Each row of the table is one of 17 point defects in crystals that contain tin. The density of states near the Fermi level and distance to the site's neighbours are given for each. The calculations used r2SCAN+D3(BJ) and were run in VASP.

| crystal | crystal structure | defect | DOS within 0.4 eV of the Fermi level (states/eV per atom) | mean distance to neighbours (Å) |
|---|---|---|---|---|
| SnO | P4/nmm | 6.25% Sb | 0.060 | 2.10 |
| PtSnSe4 | P2/m | Zr-doped, cell of 24 atoms | 0.063 | 2.70 |
| GeSn2Se6 | P-3m1 | Nb-doped, cell of 36 atoms | 0.154 | 2.62 |
| Si3GeSnC3 | P3m1 | 16.7% N | 0.157 | 2.05 |
| Ge3Sn2 | Cm | 25% In | 0.159 | 2.78 |
| TiSn2Se3S3 | P3m1 | 25% Bi | 0.185 | 2.76 |
| NbSn2S6 | P-3m1 | As-doped, cell of 36 atoms | 0.207 | 2.59 |
| Sn4TeSe4S3 | P3m1 | 16.7% As | 0.213 | 2.78 |
| TaSnSe2S2 | Pm | Sb-doped, cell of 24 atoms | 0.249 | 2.93 |
| Pt2SnSe6 | P-3m1 | 25% In | 0.251 | 2.72 |
| Sn4TeS7 | P3m1 | 25% Al | 0.282 | 2.43 |
| GeSnSe4 | P2/m | Sb-doped, cell of 24 atoms | 0.290 | 2.72 |
| SnTeS | P3m1 | 25% Ga | 0.316 | 2.89 |
| TiSnTe2S2 | P3m1 | P-doped, cell of 24 atoms | 0.331 | 2.55 |
| CuAu2Sn3 | Cmc2_1 | 16.7% As | 0.351 | 2.76 |
| Sn2Te2SeS | P3m1 | 12.5% Bi | 0.377 | 2.78 |
| NbSnS4 | P-3m1 | Ga-doped, cell of 24 atoms | 0.438 | 2.45 |

In this table, knowing the distance to the site's neighbours of a crystal tells you little about its density of states near the Fermi level. The two are not clearly linked. In this set, Ga-doped NbSnS4 has the highest density of states near the Fermi level: 0.438 states/eV per atom. SnO with 6.25% Sb lies at the other end, with 0.060 states/eV per atom.